**Net spin moments per atom computed for crystals of space group Cm that contain oxygen**

The table lists the net spin moments per atom of 18 crystals of space group Cm that contain oxygen, calculated with PBEsol in GPAW. Unlike the other columns, the mean atomic mass is fixed by the formula alone.

| crystal | mean atomic mass (u) | net moment per atom (μB) |
|---|---|---|
| CoH2O2 | 19 | 0.60 |
| CrHO2 | 21 | 0.00 |
| FeHO2 | 22 | 0.00 |
| Ti3VO8 | 27 | 0.08 |
| CuSiO3 | 28 | 0.14 |
| Ti2NbVO8 | 31 | 0.16 |
| Mn2SiTeO7 | 34 | 0.73 |
| TiNb2VO8 | 34 | 0.18 |
| Mn2MoGeO7 | 35 | 0.91 |
| Sc2FeSbO6 | 36 | 0.50 |
| TiTaV2O8 | 38 | 0.25 |
| HfV3O8 | 38 | 0.25 |
| Mn2WSiO7 | 39 | 0.91 |
| Ti2FeSeO3 | 40 | 0.28 |
| Sc2FeBiO6 | 45 | 0.50 |
| TiVW2O8 | 50 | 0.08 |
| Lu2TiNbO7 | 55 | 0.09 |
| Ta2FeBiO8 | 63 | 0.42 |

Sorting the rows by mean atomic mass leaves the net spin moment per atom without any recognisable pattern.